**Change in volume per atom, maximum gap near the Fermi level and distance to the site's neighbours of point defects in crystals that contain aluminium from calculation**

We calculated the change in volume per atom, maximum gap near the Fermi level and distance to the site's neighbours of 8 point defects in crystals that contain aluminium with PBE in GPAW, and the table collects the results.

| crystal | crystal structure | defect | change in volume (%) | max. gap near the Fermi level (eV) | mean distance to neighbours (Å) |
|---|---|---|---|---|---|
| LuAlO3 | R3m | Sn-doped, cell of 35 atoms | 0.204 | 1.86 | 2.251 |
| Li2AlGaTe4 | I-4 | 6.25% Br | 0.605 | 1.17 | 2.770 |
| Al2GaAs2P | P3m1 | Ge-doped, cell of 24 atoms | 0.431 | 0.93 | 2.481 |
| Al3SbAs2 | I-4m2 | Sn-doped, cell of 30 atoms | 0.170 | 0.85 | 2.638 |
| Al4Ga3As7 | R3m | Sn-doped, cell of 42 atoms | 1.924 | 0.63 | 2.670 |
| Al2Ga3As5 | R3m | Te-doped, cell of 30 atoms | 2.564 | 0.45 | 2.726 |
| AlInAs2 | P-4m2 | 12.5% Si | −0.138 | 0.28 | 2.532 |
| AlGaSbAs | R3m | Ge-doped, cell of 28 atoms | 1.063 | 0.26 | 2.668 |

Among these crystals, Sn-doped LuAlO3 has the smallest distance to the site's neighbours, 2.251 Å, while that of Li2AlGaTe4 with 6.25% Br is largest, 2.770 Å. The distance to the site's neighbours and the change in volume per atom tend to rise together: a larger distance to the site's neighbours usually means a larger change in volume per atom. Li2AlGaTe4 with 6.25% Br and Sn-doped Al4Ga3As7 go against this tendency: Li2AlGaTe4 with 6.25% Br has the larger distance to the site's neighbours (2.770 Å against 2.670 Å), yet its change in volume per atom, 0.605 %, is smaller than that of Sn-doped Al4Ga3As7, 1.924 %. Averaged over the 5 crystals that contain gallium, the distance to the site's neighbours is 2.663 Å. For the remaining crystals the mean is 2.474 Å.